Computed mean nearest-neighbour distance, surface energy and work function for films with (010) faces

This table covers 20 films with (010) faces. For each it gives mean nearest-neighbour distance, surface energy and work function, as calculated with PBEsol using the unnamed code.

\begin{tabular}{lrrrrr}
\hline
crystal & crystal structure & film & mean nearest-neighbour distance (Å) & surface energy (J/m²) & work function (eV) \\
\hline
GdY5(010) & Amm2 & 3.6 Å & 3.375 & 1.16 & 2.8 \\
Zr2HfN3(010) & C2/m & 9.6 Å & 2.184 & 2.93 & 3.1 \\
LaAs2(010) & P2\_1/c & 10.2 Å & 2.644 & 0.81 & 3.4 \\
HgSnPb2(010) & Cm & 3.4 Å & 2.997 & 0.46 & 4.1 \\
Ti2SiGe(010) & C2/m & 5.4 Å & 2.618 & 1.84 & 4.1 \\
TiTaSi2(010) & Pmc2\_1 & 14.9 Å & 2.463 & 2.75 & 4.2 \\
YCN(010) & C2/m & 3.7 Å & 1.597 & 0.85 & 4.3 \\
VW2Si6(010) & C2/m & 9.0 Å & 2.517 & 2.50 & 4.4 \\
LiGaCo2O4(010) & C2/m & 5.7 Å & 1.884 & 0.79 & 4.4 \\
CuAg2Sn(010) & P2\_1/m & 9.1 Å & 2.710 & 0.82 & 4.5 \\
TiVSi4(010) & Amm2 & 3.5 Å & 2.442 & 2.30 & 4.6 \\
NiPdSiGe(010) & P2\_1/m & 3.4 Å & 2.253 & 1.36 & 4.6 \\
Al5Cu4Ag(010) & Cm & 8.2 Å & 2.483 & 1.36 & 4.7 \\
NiGe(010) & Pnma & 8.6 Å & 2.310 & 1.75 & 4.8 \\
CoTe2(010) & Pnnm & 12.4 Å & 2.475 & 0.47 & 4.8 \\
NiPtSi2(010) & Pmc2\_1 & 5.8 Å & 2.299 & 2.29 & 4.8 \\
TaW(010) & P2/m & 15.9 Å & 2.716 & 3.10 & 4.8 \\
LiAuAsCl(010) & Pmmn & 11.9 Å & 2.456 & 0.49 & 4.8 \\
PdSe2(010) & Pa-3 & 15.0 Å & 2.466 & 0.39 & 4.9 \\
Mn2Fe3(010) & Fmmm & 7.8 Å & 2.350 & 3.08 & 5.0 \\
\hline
\end{tabular}

The mean nearest-neighbour distance does not follow the surface energy in any clear way. Of these crystals, 6 contain silicon. Their mean surface energy is 2.17 J/m², against 1.32 J/m² for the others. At 3.10 J/m², the surface energy of TaW(010) is the highest here. The surface energy of PdSe2(010), 0.39 J/m², is the lowest.